# Effective electron mass, mean nearest-neighbour distance and minimum direct gap results for crystals of space group Cm

The table below lists the effective electron mass, mean nearest-neighbour distance and minimum direct gap of 10 crystals of space group Cm, calculated with PBEsol in the unnamed plane-wave code.

```
crystal     electron mass (mₑ)  mean nearest-neighbour distance (Å)  minimum direct gap (eV)
Al5In3Sb8                  0.1                                2.689                      0.7
CaInAgSe3                  0.1                                2.619                      0.4
Mg3HgTeS3                  0.2                                2.511                      1.0
AlGa2In3P6                 0.2                                2.405                      1.1
ZnAlCuSe3                  0.1                                2.386                      0.6
Al5BP6                     0.3                                2.199                      1.4
YSc2AlN4                   0.3                                2.141                      1.2
Mg5CdO6                    0.3                                2.034                      2.3
ScGa2In3N6                 0.1                                2.028                      0.8
Ga3AlN4                    0.2                                1.920                      2.4
```

- A larger minimum direct gap mostly went together with a smaller mean nearest-neighbour distance.
- Against the tendency, Al5BP6 shows a larger minimum direct gap than ScGa2In3N6 (1.4 eV vs. 0.8 eV), while its mean nearest-neighbour distance is larger (2.199 Å vs. 2.028 Å).
- The mean nearest-neighbour distance ranged from 1.920 Å for Ga3AlN4 to 2.689 Å for Al5In3Sb8.